**Results for crystals of space group P-62m: volume per atom and formation energy**

We computed the volume per atom and formation energy of 8 crystals of space group P-62m at the LDA level in CP2K, and the table gathers the values. The mean atomic mass needs no calculation beyond the formula of each crystal.

```
crystal     volume per atom (Å³)  formation energy (eV/atom)  mean atomic mass (u)
B6AsN5                    10.019                     -0.9048                    17
Ca3Ag3As2P                19.530                     -0.8603                    69
Ni6Sn2B                   11.785                     -0.1534                    67
Mo6Si2Ge                  14.320                     -0.1601                    78
CaAgP                     18.631                     -0.8562                    60
InBN2                     11.930                     -0.3314                    38
CaAgAs                    20.015                     -0.8680                    74
Ni6Si2B                    9.656                     -0.5298                    47
```

Crystals with a higher mean atomic mass tend to have a larger volume per atom as well, though not necessarily without exceptions. Compare Mo6Si2Ge and Ca3Ag3As2P. Mo6Si2Ge has the higher mean atomic mass, 78 u against 69 u, yet the volume per atom of Mo6Si2Ge, at 14.320 Å³, is smaller than the 19.530 Å³ of Ca3Ag3As2P.

The 3 crystals that contain calcium have a mean volume per atom of 19.392 Å³, compared with 11.542 Å³ for the rest. Looking at the volume per atom, the largest value belongs to CaAgAs (20.015 Å³) and the smallest to Ni6Si2B (9.656 Å³).